# Crystals with the cubic perovskite structure that contain oxygen: computed longitudinal speed of sound, Young's modulus and bulk modulus

We calculated longitudinal speed of sound, Young's modulus and bulk modulus for 9 crystals with the cubic perovskite structure that contain oxygen with LDA in CP2K 2026.2, and the results are collected in the table below.

```
crystal  longitudinal speed of sound (km/s)  Young's modulus (GPa)  bulk modulus (GPa)
TlBiO3                                  4.4                    153               111.8
CsBiO3                                  4.8                    161                93.0
RbBiO3                                  5.1                    176                93.6
KBiO3                                   5.4                    173                94.1
PbTiO3                                  6.4                    271               207.1
RbAsO3                                  7.0                    278               130.6
AlGaO3                                  7.5                    202               189.4
YTiO3                                   7.6                    197               225.7
YAlO3                                   8.8                    393               228.0
```

Sorting by bulk modulus mostly sorts by longitudinal speed of sound as well: crystals with a higher bulk modulus generally show a higher longitudinal speed of sound. The trend breaks for TlBiO3 and RbBiO3. With 111.8 GPa against 93.6 GPa, the bulk modulus of TlBiO3 is higher, while its longitudinal speed of sound of 4.4 km/s is lower than the 5.1 km/s of RbBiO3. Moving down the group along KBiO3 5.4 km/s, RbBiO3 5.1 km/s, CsBiO3 4.8 km/s, each step gives a smaller value for the longitudinal speed of sound.